Comparing band gap, extinction coefficient at 193 nm and effective electron mass in crystals that contain gallium

We calculated the band gap, extinction coefficient at 193 nm and effective electron mass of 7 crystals that contain gallium with PBEsol, using GPAW 26.7.0. The results are shown in the table below.

| crystal | band gap (eV) | extinction coefficient at 193 nm | electron mass (mₑ) |
|---|---|---|---|
| Li2GaInS4 (I-42m) | 1.98 | 1.757 | 0.23 |
| AlGaTeS2 (Imm2) | 1.89 | 1.996 | 0.34 |
| Ga2TeS2 (I4_1md) | 2.00 | 2.001 | 0.37 |
| AlGaTeSeS (Cc) | 1.81 | 2.082 | 0.36 |
| Al3GaTe2Se2S2 (P1) | 1.75 | 2.102 | 0.35 |
| AlGa2Ag3S6 (P31m) | 0.94 | 2.216 | 0.32 |
| GaAs (wurtzite) | 0.39 | 2.556 | 0.03 |

Among these crystals, the extinction coefficient at 193 nm is highest for GaAs, where it reaches 2.556. It is lowest for Li2GaInS4, at 1.757. As a rule, crystals with a higher extinction coefficient at 193 nm have a smaller band gap, though the rule does not hold in every case. We can see an exception when we compare Ga2TeS2 with Li2GaInS4. Ga2TeS2 has the higher extinction coefficient at 193 nm (2.001 against 1.757), and yet its band gap of 2.00 eV is larger than the 1.98 eV of Li2GaInS4.